The table gives calculated values for 10 crystals with the rutile structure. It shows the band gap, lattice parameter c and density. We used PBE in the unnamed plane-wave code for all of them. Calculated band gaps with PBE usually come out smaller than measured ones.

| crystal | band gap (eV) | c (Å) | density (g/cm³) |
|---|---|---|---|
| TiO2 | 1.860 | 2.9638 | 4.2 |
| SnI2 | 1.225 | 4.7026 | 4.5 |
| PbBr2 | 2.584 | 4.6214 | 5.1 |
| PbI2 | 2.067 | 4.8630 | 5.3 |
| GeO2 | 1.227 | 2.9050 | 5.9 |
| CeO2 | 1.950 | 3.6249 | 5.9 |
| MoO2 | 0.000 | 3.1965 | 6.1 |
| RuO2 | 0.000 | 3.1190 | 6.9 |
| RuSn2 | 0.000 | 3.3224 | 7.7 |
| WO2 | 0.000 | 2.7008 | 10.6 |

The density is highest for WO2, at 10.6 g/cm³. It is lowest for TiO2, at 4.2 g/cm³. The band gap and the density tend to move in opposite directions. A crystal with a larger band gap usually has a lower density. The trend does not hold for CeO2 and SnI2. CeO2 has a band gap of 1.950 eV and SnI2 one of 1.225 eV. Still, the density of CeO2 is higher: 5.9 g/cm³ against 4.5 g/cm³.